# Calculated surface energy, ionisation energy and minimum direct gap for films with (11-20) faces

Below are 13 films with (11-20) faces. For each, the table gives surface energy, ionisation energy and minimum direct gap as calculated with PBE in GPAW 26.7.0.

| crystal | crystal structure | film | surface energy (J/m²) | ionisation energy (eV) | minimum direct gap (eV) |
|---|---|---|---|---|---|
| ZnSnBi2(11-20) | R3m | 4.7 Å | 0.29 | 4.4 | 0.6 |
| Al2TeC(11-20) | R3m | 9.2 Å | 0.40 | 4.4 | 0.6 |
| GaBAs2(11-20) | R3m | 7.5 Å | 0.42 | 5.0 | 1.0 |
| InBP2(11-20) | R3m | 3.7 Å | 0.10 | 5.4 | 1.2 |
| AlAgO2(11-20) | R-3m | 5.8 Å | 1.03 | 5.3 | 1.5 |
| In3Sb2P(11-20) | P3m1 | 4.5 Å | 0.29 | 5.0 | 1.5 |
| GaInAs2(11-20) | R3m | 4.2 Å | 0.37 | 5.2 | 1.7 |
| CdTe(11-20) | wurtzite | 7.0 Å | 0.19 | 5.5 | 1.8 |
| YAgF4(11-20) | R-3m | 6.0 Å | 0.32 | 6.8 | 2.6 |
| KYS2(11-20) | R-3m | 4.0 Å | 0.49 | 5.3 | 3.0 |
| Cs2IF(11-20) | R-3m | 9.6 Å | 0.03 | 5.2 | 3.4 |
| SrCaBr4(11-20) | R-3m | 5.2 Å | 0.12 | 6.2 | 3.9 |
| CsNaCl2(11-20) | R-3m | 6.7 Å | 0.15 | 5.5 | 4.0 |

There is a tendency here. Crystals with a higher ionisation energy usually have a larger minimum direct gap. An example that breaks the trend is InBP2(11-20), whose ionisation energy of 5.4 eV is higher than the 5.2 eV of Cs2IF(11-20), but whose minimum direct gap of 1.2 eV is smaller than the 3.4 eV of Cs2IF(11-20).